The table lists 12 crystals of space group Imm2 with their transverse speed of sound, lattice parameter a and density. We calculate all values with GFN1-xTB in tblite 0.8.0.

| crystal | transverse speed of sound (km/s) | a (Å) | density (g/cm³) |
|---|---|---|---|
| Al5SbP4 | 3.441 | 3.957 | 2.88 |
| B3AsP2 | 5.910 | 3.270 | 3.80 |
| Si8GeC | 4.408 | 3.836 | 2.62 |
| In3AsP2 | 2.076 | 4.244 | 4.93 |
| Al2InAsP2 | 2.755 | 4.040 | 3.66 |
| SiGe2Sn3 | 1.977 | 4.315 | 5.21 |
| In5AsP4 | 2.188 | 4.235 | 4.78 |
| Ga3AsP2 | 2.895 | 4.019 | 4.18 |
| In5AsP3N | 2.043 | 4.125 | 5.08 |
| Al2InP3 | 3.189 | 4.040 | 3.15 |
| Al3AsP2 | 3.546 | 3.928 | 2.81 |
| Si4SnC5 | 5.394 | 3.182 | 4.16 |

At the top of the transverse speed of sound scale stands B3AsP2, with 5.910 km/s. At the bottom stands SiGe2Sn3, with 1.977 km/s. The lattice parameter a and the transverse speed of sound tend to move in opposite directions. A larger lattice parameter a usually goes with a lower transverse speed of sound. An exception is B3AsP2 against Si4SnC5. Its lattice parameter a is larger (3.270 Å against 3.182 Å), yet its transverse speed of sound is higher (5.910 km/s against 5.394 km/s). The 5 crystals that contain indium have a mean transverse speed of sound of 2.450 km/s. The others have a mean of 3.939 km/s. Follow one element down its group: B3AsP2 5.910 km/s, Al3AsP2 3.546 km/s, Ga3AsP2 2.895 km/s, In3AsP2 2.076 km/s. The transverse speed of sound falls at each step.